### Band gaps for a set of crystals of space group Cm that contain selenium

This table gives the band gaps of 8 crystals of space group Cm that contain selenium. The figures were calculated, using LDA within PySCF 2.15.1. The crystal structures had been relaxed beforehand with a different method, PBE+D3(BJ). The mean atomic mass in the table is not a calculated result. It follows directly from the chemical formula.

| crystal | band gap (eV) | mean atomic mass (u) |
|---|---|---|
| Hf2TeSe3 | 0.00 | 120 |
| HfSnTeSe3 | 0.00 | 110 |
| W2Se3S | 0.81 | 106 |
| WSeS | 0.77 | 98 |
| W3SeS5 | 0.83 | 88 |
| ReMoSe2S2 | 0.00 | 84 |
| In2Se2S | 0.43 | 84 |
| Mo2SeS3 | 0.73 | 61 |

If we separate out the 3 crystals that contain tungsten, their mean band gap comes to 0.80 eV, compared with 0.23 eV for the rest. Knowing the band gap of a crystal here tells us little about its mean atomic mass.